For 11 cobalt-doped crystals, the change in volume per atom and substitution energy given here were calculated with SevenNet-0, using SevenNet.

\begin{tabular}{lrrrr}
\hline
crystal & crystal structure & defect & change in volume (\%) & substitution energy (eV) \\
\hline
Cu & fcc & Co-doped, cell of 27 atoms & -0.19 & 0.732 \\
Si2Ge & P-3m1 & Co-doped, −1.2\% biaxial strain in the (0001) plane, cell of 54 atoms & -0.24 & 0.580 \\
ZnS & P6\_3mc & Co-doped, cell of 32 atoms & -0.40 & 1.635 \\
Ru & hcp & Co-doped, cell of 36 atoms & -0.51 & 0.533 \\
LiIr & WC type & Co-doped, cell of 36 atoms & -0.73 & 0.317 \\
RuB2 & Pmmn & Co-doped, cell of 48 atoms & -0.78 & 0.166 \\
Ir3Mo & P6\_3/mmc & Co-doped, cell of 24 atoms & -0.93 & 0.556 \\
Li3Al2Pd3 & Pmm2 & Co-doped, cell of 32 atoms & -1.03 & 1.349 \\
LaRu4P12 & Im-3 & Co-doped, cell of 34 atoms & -1.16 & 0.331 \\
InCuSe2 & I-42d & Co-doped, cell of 40 atoms & -1.96 & 1.384 \\
Au5Sn & R32 & Co-doped, cell of 24 atoms & -2.89 & 1.372 \\
\hline
\end{tabular}

The change in volume per atom is largest for Co-doped Cu and smallest for Co-doped Au5Sn, with values of −0.19 % and −2.89 %. No clear connection between the substitution energy and the change in volume per atom can be seen among these crystals. With substitution energies of 1.349 eV and 1.372 eV, Co-doped Li3Al2Pd3 and Co-doped Au5Sn are almost alike in this respect, yet their changes in volume per atom of −1.03 % and −2.89 % are clearly apart.